### Young's modulus, linear thermal expansion coefficient at 300 K and Debye temperature computed for crystals that contain tellurium

The table below lists the Young's modulus, linear thermal expansion coefficient at 300 K and Debye temperature of 18 crystals that contain tellurium, all calculated with PET-OMAD-S in UPET 0.3.1.

```
crystal     structure  Young's modulus (GPa)  linear thermal expansion at 300 K (×10⁻⁶/K)  elastic Debye temperature (K)
KNaTe          P4/nmm                  23.04                                         31.5                            176
K4TeSe         P4/mmm                  20.48                                         31.1                            174
K8Te3Se         Pm-3m                  18.86                                         26.2                            162
TlSbTe2          R-3m                  45.15                                         25.6                            160
RbAuTe       P6_3/mmc                  40.53                                         20.4                            157
Ca4TeSe3        Pm-3m                  73.73                                         18.4                            299
PdPt2Te6          R-3                  80.54                                         16.8                            205
LiGaTe2         I-42d                  30.35                                         16.7                            169
Ba4TeS3         Pm-3m                  55.53                                         15.8                            221
Sr4TeSe3        Pm-3m                  65.28                                         14.9                            246
CaTe        rock salt                  63.93                                         13.8                            252
LiGa2CuTe4        I-4                  45.76                                          9.7                            198
FeTe2            Pnnm                 163.54                                          9.6                            339
MgZn2Te3        I-4m2                  47.38                                          9.3                            204
Zn4Te3O         P-43m                  73.63                                          9.0                            255
CuBTe2          I-42d                 104.40                                          7.3                            302
ZnCdTe2           R3m                  47.59                                          6.9                            188
In2CuAgTe4        I-4                  42.56                                          4.9                            172
```

FeTe2 has the highest Debye temperature in the table, at 339 K. The lowest Debye temperature belongs to RbAuTe, at 157 K. The Debye temperature and the Young's modulus mostly move together in this table, with a higher Debye temperature usually meaning a higher Young's modulus. Compare KNaTe with TlSbTe2: the Debye temperature is 176 K for KNaTe and 160 K for TlSbTe2, so KNaTe has the higher Debye temperature. Even so, its Young's modulus of 23.04 GPa is lower than the 45.15 GPa of TlSbTe2. Another pair that does not fit is K4TeSe and RbAuTe. Although K4TeSe has the higher Debye temperature, at 174 K versus 157 K, its Young's modulus is lower: 20.48 GPa against 40.53 GPa for RbAuTe. The 3 crystals that contain potassium have a mean Debye temperature of 171 K, the others one of 224 K.